### Crystals that contain tin and their calculated mean nearest-neighbour distance, density and Fermi velocity

For 8 crystals that contain tin we calculated the mean nearest-neighbour distance, density and Fermi velocity with r2SCAN in VASP, and the table collects the results. The mean atomic mass is just the formula's atomic masses averaged, so it is not an output of the calculations.

\begin{tabular}{lrrrrr}
\hline
crystal & structure & mean nearest-neighbour distance (Å) & density (g/cm³) & mean atomic mass (u) & mean Fermi velocity (×10⁵ m/s) \\
\hline
SnBi & CsCl type & 3.358 & 9.338 & 163.8 & 13.279 \\
GeSn2 & fluorite & 2.996 & 6.220 & 103.3 & 9.901 \\
GeSn & Fmmm & 2.701 & 6.801 & 95.7 & 9.613 \\
LiScAuSn & F-43m & 2.886 & 8.245 & 91.9 & 4.410 \\
Cu2SnSb & Cmmm & 2.926 & 8.107 & 91.9 & 10.676 \\
Mg2AuSn & F-43m & 2.990 & 7.346 & 91.1 & 10.033 \\
NiCu2Sn & Heusler & 2.600 & 9.339 & 76.1 & 7.945 \\
Li2CdSn & P-6m2 & 2.632 & 4.845 & 61.2 & 9.129 \\
\hline
\end{tabular}

The mean nearest-neighbour distance and the Fermi velocity mostly go up together here. Where the mean nearest-neighbour distance is larger, the Fermi velocity is usually higher too. GeSn2 and Cu2SnSb go against the trend. GeSn2 has the larger mean nearest-neighbour distance of the two (2.996 Å versus 2.926 Å), but its Fermi velocity of 9.901 ×10⁵ m/s is lower than the 10.676 ×10⁵ m/s we get for Cu2SnSb. LiScAuSn and Li2CdSn break the pattern too. LiScAuSn has the larger mean nearest-neighbour distance of the two (2.886 Å against 2.632 Å), but its Fermi velocity of 4.410 ×10⁵ m/s is lower than the 9.129 ×10⁵ m/s of Li2CdSn.